### The outward shift of the neighbours and defect formation energy of magnesium vacancies

This section turns to 8 magnesium vacancies, whose outward shift of the neighbours and defect formation energy were computed with PBE as implemented in the unnamed code and are listed in the table that follows.

```
crystal     crystal structure                                       defect  mean outward shift of neighbours (Å)  defect formation energy (eV)
Mg2ZnCdO4                  Cm   Mg vacancy (site 2 of 2), cell of 31 atoms                                   0.4                         7.717
Sr3Mg3N4                 P2/m  Mg vacancy (10-fold site), cell of 29 atoms                                   0.3                         3.473
MgF2                   rutile                 Mg vacancy, cell of 23 atoms                                   0.2                        12.619
MgCdSe2                  P3m1                 Mg vacancy, cell of 35 atoms                                   0.0                         4.874
CaMgHf2P4              P4/mmm                 Mg vacancy, cell of 31 atoms                                   0.0                         3.370
La4Mg3Zn                Im-3m                 Mg vacancy, cell of 31 atoms                                  -0.1                         0.988
MgZn2CdTe4              P-4m2                 Mg vacancy, cell of 31 atoms                                  -0.2                         3.382
MgZn2Te3                 Pmm2                 Mg vacancy, cell of 23 atoms                                  -0.2                         3.345
```

Looking across the table, the defect formation energy is mostly higher where the outward shift of the neighbours is larger, even if this does not hold for every pair of crystals. An exception can be seen in the Mg vacancy in La4Mg3Zn compared with the Mg vacancy in MgZn2CdTe4, since the Mg vacancy in La4Mg3Zn has a larger outward shift of the neighbours (-0.1 Å as opposed to -0.2 Å) but a lower defect formation energy (0.988 eV as opposed to 3.382 eV).

All defects are treated as neutral, with their energies given for the exchange of atoms with the pure elements.